## Calculated volume per atom and density for crystals that contain oxygen

Below are volume per atom and density of 12 crystals that contain oxygen. All values were calculated with MACE-MPA-0 in MACE.

```
crystal             volume per atom (Å³)  density (g/cm³)
RbLiNb2O6 (R32)                    12.93            4.806
LuInO3 (C2/m)                      13.89            8.074
NbAlPb2O6 (Amm2)                   13.00            8.052
KScTi2O6 (Amm2)                    12.33            3.715
HfTi3O8 (Pmmm)                     11.21            5.558
MgPt3O6 (Cmmm)                     11.57           10.127
KScRu2O6 (P4/mmm)                  12.10            5.246
Na3TaNb2O9 (Amm2)                  12.96            4.950
NdGaO3 (Pnma)                      11.96            7.272
Ti3Cu2P6TeO24 (R3)                 13.38            3.338
Ba2TaBiO6 (Amm2)                   17.34            7.285
TiZnO3 (R-3)                       10.73            4.991
```

Ba2TaBiO6 has the largest volume per atom at 17.34 Å³. TiZnO3 has the smallest volume per atom at 10.73 Å³. Between density and volume per atom the table shows no evident link. For mass in u and volume per atom in Å³, density in g/cm³ is 1.6605 times the mean atomic mass divided by the volume per atom. NdGaO3 and Ba2TaBiO6 have nearly equal density (7.272 g/cm³, 7.285 g/cm³) but clearly different volume per atom (11.96 Å³, 17.34 Å³).